Crystals that contain oxygen: static permittivity and volume per atom

Calculated with PBEsol in the unnamed plane-wave code: static permittivity and volume per atom for 14 crystals that contain oxygen. Mean atomic mass is taken from the formula alone.

<table>
<tr><th>crystal</th><th>mean atomic mass (u)</th><th>static relative permittivity</th><th>volume per atom (Å³)</th></tr>
<tr><td>MgGeO3 (Cmcm)</td><td>28.99</td><td>20.7</td><td>9.176</td></tr>
<tr><td>MgAl2O4 (spinel)</td><td>20.32</td><td>8.3</td><td>9.511</td></tr>
<tr><td>Ca2H3NO6 (P-62m)</td><td>16.10</td><td>10.8</td><td>9.511</td></tr>
<tr><td>Sr2SiGeO6 (Fm-3m)</td><td>37.19</td><td>20.5</td><td>10.343</td></tr>
<tr><td>Al4CN2O (I-42m)</td><td>20.49</td><td>9.9</td><td>10.850</td></tr>
<tr><td>AlAgO2 (P6_3/mmc)</td><td>41.71</td><td>10.8</td><td>10.957</td></tr>
<tr><td>Li4SO (P4/mmm)</td><td>12.64</td><td>12.0</td><td>11.413</td></tr>
<tr><td>GaIn3O6 (R3)</td><td>51.02</td><td>14.1</td><td>11.909</td></tr>
<tr><td>NbSbO4 (Pna2_1)</td><td>46.44</td><td>66.8</td><td>13.438</td></tr>
<tr><td>LaTaO4 (Cmc2_1)</td><td>63.98</td><td>45.8</td><td>13.489</td></tr>
<tr><td>Ga3As2PO12 (C2)</td><td>32.33</td><td>6.3</td><td>13.543</td></tr>
<tr><td>Sr4TiSnO8 (C2/m)</td><td>46.07</td><td>26.7</td><td>14.042</td></tr>
<tr><td>LuNbO4 (C2/m)</td><td>55.31</td><td>38.7</td><td>14.647</td></tr>
<tr><td>CeO2 (rutile)</td><td>57.37</td><td>25.7</td><td>15.470</td></tr>
</table>

On the whole, mean atomic mass follows static permittivity: the higher the static permittivity, the higher the mean atomic mass, with exceptions. Compare Li4SO and Ga3As2PO12. Li4SO has a higher static permittivity (12.0 vs 6.3), but its mean atomic mass is lower: 12.64 u vs 32.33 u. Mean static permittivity: 9.7 for the 3 crystals that contain aluminium, 26.2 for the others.